The table below lists the maximum atomic spin moment, change in volume per atom, distance to the site's neighbours and gap between filled and empty levels of 13 nitrogen-doped crystals, all calculated with PBEsol in VASP 6.6.1.

\begin{tabular}{lrrrrrr}
\hline
crystal & crystal structure & defect & max. spin moment of an atom (μB) & change in volume (\%) & mean distance to neighbours (Å) & gap between filled and empty levels (eV) \\
\hline
SiO2 & C2 & N-doped, cell of 24 atoms & 0.54 & 1.3 & 1.70 & 0.86 \\
ScInCu2O4 & P-3m1 & N-doped, cell of 32 atoms & 0.20 & 0.3 & 1.76 & 0.00 \\
SnSiO4 & C222\_1 & N-doped, cell of 24 atoms & 0.56 & -4.5 & 1.76 & 1.03 \\
Al4Bi2O9 & Pbam & N-doped, cell of 30 atoms & 0.54 & 0.2 & 1.84 & 0.30 \\
TiO2 & Fd-3m & N-doped, cell of 24 atoms & 0.51 & 0.9 & 1.88 & 0.00 \\
AlInCdO4 & R3m & N-doped, cell of 28 atoms & 0.44 & 0.3 & 1.90 & 0.00 \\
TiSiC2 & P3m1 & N-doped, −1.5\% biaxial strain in the (0001) plane, cell of 32 atoms & 0.12 & -0.5 & 1.94 & 0.00 \\
Mg3GaInO6 & R3m & N-doped, cell of 33 atoms & 0.49 & 0.9 & 2.03 & 0.26 \\
HfTi3O8 & Pm & N-doped, cell of 24 atoms & 0.45 & 0.5 & 2.05 & 0.33 \\
HfTiO4 & Pmn2\_1 & N-doped, cell of 24 atoms & 0.45 & 0.5 & 2.05 & 0.45 \\
Zn2Al3InO8 & Cm & N-doped, cell of 28 atoms & 0.41 & 0.3 & 2.05 & 0.20 \\
SrSnCO & P3m1 & N-doped, cell of 36 atoms & 0.09 & 0.4 & 2.26 & 0.00 \\
CeO2 & fluorite & N-doped, cell of 24 atoms & 0.40 & 0.4 & 2.35 & 0.00 \\
\hline
\end{tabular}

If we split the table, the 3 crystals that contain silicon average 0.63 eV in gap between filled and empty levels, and the remaining ones 0.15 eV. On the whole, the gap between filled and empty levels and the maximum atomic spin moment go up together: a larger gap between filled and empty levels tends to come with a larger maximum atomic spin moment. N-doped Zn2Al3InO8 and N-doped TiO2 go the other way. Although the gap between filled and empty levels of N-doped Zn2Al3InO8 (0.20 eV) is larger than that of N-doped TiO2 (0.00 eV), the maximum atomic spin moment of N-doped Zn2Al3InO8 (0.41 μB) is smaller than that of N-doped TiO2 (0.51 μB).